For 7 crystals that contain carbon, we calculated the Fermi velocity, mean nearest-neighbour distance, formation energy and density of states near the Fermi level. The calculations used WC and were carried out in Quantum ESPRESSO 7.5.

| crystal | mean Fermi velocity (×10⁵ m/s) | mean nearest-neighbour distance (Å) | formation energy (eV/atom) | DOS within 0.2 eV of the Fermi level (states/eV per atom) |
|---|---|---|---|---|
| YNiC2 (Amm2) | 3.54 | 1.8194 | -0.4272 | 0.32 |
| TiCrC (R3m) | 2.38 | 1.9934 | -0.4046 | 0.83 |
| ZrWC (P3m1) | 2.13 | 2.1836 | -0.3937 | 0.56 |
| HfTiCN (P4/mmm) | 6.88 | 2.2036 | -1.4807 | 0.28 |
| InC (P6_3/mmc) | 6.12 | 2.2161 | 1.3775 | 0.45 |
| TaWSiC (P3m1) | 3.27 | 2.3034 | -0.1924 | 0.60 |
| NbWSiC (P3m1) | 2.93 | 2.3054 | -0.1914 | 0.67 |

As a rule, the formation energy is higher where the mean nearest-neighbour distance is larger. The tendency does not hold for HfTiCN and TiCrC. Of the two, HfTiCN has the larger mean nearest-neighbour distance, at 2.2036 Å compared with 1.9934 Å. But its formation energy of -1.4807 eV/atom is lower than the -0.4046 eV/atom of TiCrC.

A similar mean nearest-neighbour distance does not guarantee a similar formation energy. HfTiCN and InC show this, with mean nearest-neighbour distance values of 2.2036 Å and 2.2161 Å but formation energy values of -1.4807 eV/atom and 1.3775 eV/atom. NbWSiC has the largest mean nearest-neighbour distance in the table. The smallest belongs to YNiC2. A calculation does not prove that a crystal can be made. Some of the crystals here exist only on paper.